### Table of density of states near the Fermi level and surface energy for films with (001) faces

The table lists density of states near the Fermi level and surface energy for 11 films with (001) faces, all calculated with PBEsol in VASP.

```json
[
  {"crystal": "Ru(001)", "crystal structure": "fcc", "film": "13.2 Å", "DOS within 0.2 eV of the Fermi level (states/eV per atom)": 1.332, "surface energy (J/m²)": 3.411},
  {"crystal": "Co2Ni3(001)", "crystal structure": "Immm", "film": "12.2 Å", "DOS within 0.2 eV of the Fermi level (states/eV per atom)": 1.246, "surface energy (J/m²)": 2.966},
  {"crystal": "Ti2N(001)", "crystal structure": "rutile", "film": "6.0 Å", "DOS within 0.2 eV of the Fermi level (states/eV per atom)": 1.097, "surface energy (J/m²)": 2.978},
  {"crystal": "LuNi4P2(001)", "crystal structure": "P4_2/mnm", "film": "5.3 Å", "DOS within 0.2 eV of the Fermi level (states/eV per atom)": 0.958, "surface energy (J/m²)": 2.150},
  {"crystal": "CoNiSi(001)", "crystal structure": "Pnma", "film": "10.5 Å", "DOS within 0.2 eV of the Fermi level (states/eV per atom)": 0.939, "surface energy (J/m²)": 2.521},
  {"crystal": "NiAs2(001)", "crystal structure": "Pnnm", "film": "3.6 Å", "DOS within 0.2 eV of the Fermi level (states/eV per atom)": 0.757, "surface energy (J/m²)": 1.125},
  {"crystal": "TiAl4Mo(001)", "crystal structure": "C2/m", "film": "6.0 Å", "DOS within 0.2 eV of the Fermi level (states/eV per atom)": 0.656, "surface energy (J/m²)": 1.882},
  {"crystal": "Ta3V2C5(001)", "crystal structure": "Immm", "film": "7.7 Å", "DOS within 0.2 eV of the Fermi level (states/eV per atom)": 0.525, "surface energy (J/m²)": 3.795},
  {"crystal": "NiPd2IrGe2(001)", "crystal structure": "P-4m2", "film": "12.7 Å", "DOS within 0.2 eV of the Fermi level (states/eV per atom)": 0.479, "surface energy (J/m²)": 1.410},
  {"crystal": "Al2Cu(001)", "crystal structure": "P2/m", "film": "6.5 Å", "DOS within 0.2 eV of the Fermi level (states/eV per atom)": 0.397, "surface energy (J/m²)": 1.086},
  {"crystal": "IrWO4(001)", "crystal structure": "P2_1/c", "film": "10.4 Å", "DOS within 0.2 eV of the Fermi level (states/eV per atom)": 0.287, "surface energy (J/m²)": 0.980}
]
```

Crystals with a higher surface energy tend to have a higher density of states near the Fermi level as well, though not in every case. An exception is Ta3V2C5(001) against LuNi4P2(001). Its surface energy is higher (3.795 J/m² against 2.150 J/m²), yet its density of states near the Fermi level is lower (0.525 states/eV per atom against 0.958 states/eV per atom).